Crystals that contain gallium: band gap, effective hole mass and effective electron mass

The following 13 crystals that contain gallium are listed with their band gap, effective hole mass and effective electron mass, as calculated with LAK in the program VASP 6.6.1. The geometries come from an earlier relaxation with PBEsol. The column for mean atomic mass is derived from the formula rather than from the calculations.

| crystal | band gap (eV) | mean atomic mass (u) | hole mass (mₑ) | electron mass (mₑ) |
|---|---|---|---|---|
| AlGaInSb3 (P3m1) | 0.389 | 96.13 | 0.11 | 0.049 |
| GaIn4As3P2 (Imm2) | 1.050 | 81.57 | 0.17 | 0.074 |
| Ga3InP4 (R3m) | 1.919 | 55.99 | 0.31 | 0.213 |
| GaInO3 (P6_3/mmc) | 2.482 | 46.51 | 1.64 | 0.236 |
| Sc2AlGaN4 (P3m1) | 3.554 | 30.33 | 3.53 | 0.322 |
| GaAgTe2 (I-42d) | 0.973 | 108.20 | 0.19 | 0.092 |
| NbGaC2 (P6_3mc) | 0.435 | 46.66 | 0.75 | 0.316 |
| GaIn2P3 (Cm) | 1.783 | 65.38 | 0.25 | 0.140 |
| AlGa6InN8 (Cm) | 2.305 | 42.01 | 0.67 | 0.206 |
| AlGaInAs3 (P3m1) | 1.009 | 72.72 | 0.20 | 0.087 |
| Ga2InBN4 (Cm) | 1.707 | 40.14 | 0.52 | 0.229 |
| AlGaIn2O6 (R3) | 3.121 | 42.23 | 1.87 | 0.270 |
| ScAlGaN3 (P3m1) | 2.028 | 30.61 | 0.74 | 0.527 |

Of the crystals in the table, ScAlGaN3 has the largest effective electron mass at 0.527 mₑ, and AlGaInSb3 has the smallest, at 0.049 mₑ. Crystals with a larger effective electron mass tend to have a larger effective hole mass as well. ScAlGaN3 and AlGaIn2O6 go against this tendency. The effective electron mass of ScAlGaN3 is larger (0.527 mₑ against 0.270 mₑ), while its effective hole mass is smaller: 0.74 mₑ against 1.87 mₑ. Grouping the table shows a mean effective electron mass of 0.321 mₑ among the 4 crystals that contain nitrogen and of 0.164 mₑ among the remainder.